# Calculated substitution energy, distance to the site's neighbours and change in volume per atom of arsenic-doped crystals

Calculated values of substitution energy, distance to the site's neighbours and change in volume per atom are reported here for 11 arsenic-doped crystals. They were obtained with the unnamed code at the r2SCAN+D3(BJ) level.

```
crystal,crystal structure,defect,substitution energy (eV),mean distance to neighbours (Å),change in volume (%)
Cd3SeS2,P-3m1,"As-doped, cell of 24 atoms",2.315,2.74,0.9
TaMoSe2S2,P-6m2,"As-doped, cell of 24 atoms",2.440,2.57,0.7
CdHgTeS,P-4m2,"As-doped, cell of 32 atoms",1.574,2.57,0.2
WSeS,P-6m2,"As-doped, cell of 24 atoms",1.715,2.53,-0.2
HfSeS,P-3m1,"As-doped, cell of 48 atoms",2.286,2.66,-0.4
MoSeS,P-6m2,"As-doped, cell of 24 atoms",1.674,2.53,-0.4
Zr3PtTe4S4,Pm,"As-doped, cell of 24 atoms",1.854,2.63,-0.4
ZnHg3Se2S2,Pmm2,"As-doped, cell of 32 atoms",1.492,2.49,-0.4
Cu2ZnSnSe4,I-4,"As-doped, cell of 40 atoms",1.600,2.53,-0.5
SbTe,P-3m1,"As-doped, cell of 48 atoms",0.434,3.00,-0.6
Hf3Te4S2,P3m1,"As-doped, cell of 36 atoms",0.756,2.61,-0.8
```

The data do not reveal any clear connection between the substitution energy and the distance to the site's neighbours. The 7 crystals that contain selenium have a mean distance to the site's neighbours of 2.58 Å, compared with 2.70 Å for the remainder. Across the table, the distance to the site's neighbours is largest for As-doped SbTe (3.00 Å) and smallest for As-doped ZnHg3Se2S2 (2.49 Å).

The defects considered are neutral. Defect energies are given with respect to the pure elements as the reservoirs for added or removed atoms.